Using LDA calculations run in CP2K 2026.2, the work function and density of states near the Fermi level were determined for 14 films that contain copper. The results are shown below. All structures entering these calculations had previously been relaxed with PBEsol.

```
crystal            crystal structure    film  work function (eV)  DOS within 0.2 eV of the Fermi level (states/eV per atom)
YCu2(100)                       Imma   6.4 Å                3.98                                                        0.7
In4Cu(110)                      Ccce   8.2 Å                4.16                                                        0.5
Zr2Cu(110)                    I4/mmm   6.8 Å                4.17                                                        1.4
Al6Cu(100)                      C2/m  11.2 Å                4.25                                                        0.4
Mn2CuSn(100)                    Ama2   4.3 Å                4.51                                                        1.0
AlCu4(10-11)                    R-3m   6.8 Å                4.56                                                        0.3
Al6CoNiCu2(11-20)               P3m1   4.0 Å                4.63                                                        0.7
CuSn(10-10)                NiAs type  10.7 Å                4.65                                                        0.5
Al3NiCu(11-20)                  P3m1   6.1 Å                4.70                                                        0.4
CuAg2Sn(100)                  Pmn2_1   9.2 Å                4.85                                                        0.3
Al2CoCu(110)                  P4/mmm   8.0 Å                4.88                                                        0.6
NiCu(10-10)                     R-3m   4.3 Å                5.17                                                        1.3
CuSe2(001)                      Pa-3   6.1 Å                5.35                                                        0.8
LaCuO3(11-20)                   R-3c   8.2 Å                6.44                                                        0.4
```

Comparing In4Cu(110) with Zr2Cu(110) is instructive here: their work function differs only slightly, 4.16 eV against 4.17 eV, while their density of states near the Fermi level is clearly different, 0.5 states/eV per atom against 1.4 states/eV per atom. Comparing the work function with the density of states near the Fermi level across the table reveals no clear trend.